The following 13 point defects in crystals that contain copper were calculated with PET-OMat-S in UPET. The table gives their distance to the site's neighbours and change in volume per atom.

| crystal | crystal structure | defect | mean distance to neighbours (Å) | change in volume (%) |
|---|---|---|---|---|
| InCuSe2 | I-42d | Ge-doped, cell of 32 atoms | 2.604 | -0.512 |
| CuInS2 | I-42d | 12.5% Li | 2.415 | -1.554 |
| BaCu2As2 | I4/mmm | Co-doped, cell of 25 atoms | 2.333 | 0.062 |
| Co2Cu | P2/m | 12.5% Pd | 2.563 | 1.520 |
| Cu2Sb | P4/nmm | Sn-doped, cell of 24 atoms | 2.778 | -0.193 |
| Cu2HgSnSe4 | I-42m | 25% Mn | 2.530 | 3.253 |
| K5CuSb2 | R-3m | Ge-doped, +1.2% biaxial strain in the (0001) plane, cell of 32 atoms | 2.333 | -0.211 |
| CaCu2Si2 | I4/mmm | 25% Ge | 2.470 | 2.073 |
| CaCuP | P6_3/mmc | Pb-doped, cell of 24 atoms | 2.667 | 6.033 |
| Cu3TeS3Cl | Cm | O-doped, +0.5% biaxial strain in the (11-20) plane, cell of 32 atoms | 1.909 | -1.438 |
| Al5Cu3Ag2 | Cm | 25% Pt | 2.750 | -1.598 |
| Al5NiCu | R3m | In-doped, cell of 28 atoms | 2.907 | 2.950 |
| BaCu2O2 | I4_1/amd | Sr-doped, cell of 30 atoms | 2.657 | -2.049 |

Knowing the change in volume per atom of a crystal here says little about its distance to the site's neighbours.